The table below lists the volume per atom and shear modulus of 17 crystals of space group Cc. All values were calculated with MACE-MPA-0 in MACE 0.3.16.

<table>
<tr><th>crystal</th><th>volume per atom (Å³)</th><th>shear modulus (GPa)</th></tr>
<tr><td>FeCoB2</td><td>7.75</td><td>150.1</td></tr>
<tr><td>Ti2N2O</td><td>10.66</td><td>90.8</td></tr>
<tr><td>Mg2SiSnO6</td><td>12.00</td><td>48.0</td></tr>
<tr><td>Si2PbN4</td><td>12.09</td><td>62.1</td></tr>
<tr><td>TiSiN2O</td><td>14.37</td><td>32.4</td></tr>
<tr><td>SrGa2O4</td><td>15.14</td><td>35.9</td></tr>
<tr><td>HfSiN2O</td><td>15.21</td><td>52.2</td></tr>
<tr><td>ZrSiN2O</td><td>15.63</td><td>38.9</td></tr>
<tr><td>In2PbO4</td><td>19.45</td><td>14.4</td></tr>
<tr><td>Zn4GeS6</td><td>20.97</td><td>27.6</td></tr>
<tr><td>KFeSeS</td><td>25.24</td><td>7.4</td></tr>
<tr><td>GaCuTeSe</td><td>25.42</td><td>23.4</td></tr>
<tr><td>AlGaInAs3</td><td>25.44</td><td>26.7</td></tr>
<tr><td>Li2HgSiTeSe3</td><td>26.80</td><td>11.7</td></tr>
<tr><td>Ca2MgSe3</td><td>32.69</td><td>6.9</td></tr>
<tr><td>Ca2MgTe3</td><td>41.28</td><td>7.9</td></tr>
<tr><td>ThPbI2Br4</td><td>42.79</td><td>5.6</td></tr>
</table>

A tendency was apparent for the volume per atom to be smaller in crystals whose shear modulus was higher. A comparison of HfSiN2O and TiSiN2O gave a contrary result: HfSiN2O had a higher shear modulus (52.2 GPa, against 32.4 GPa for TiSiN2O), but its volume per atom was larger (15.21 Å³, against 14.37 Å³).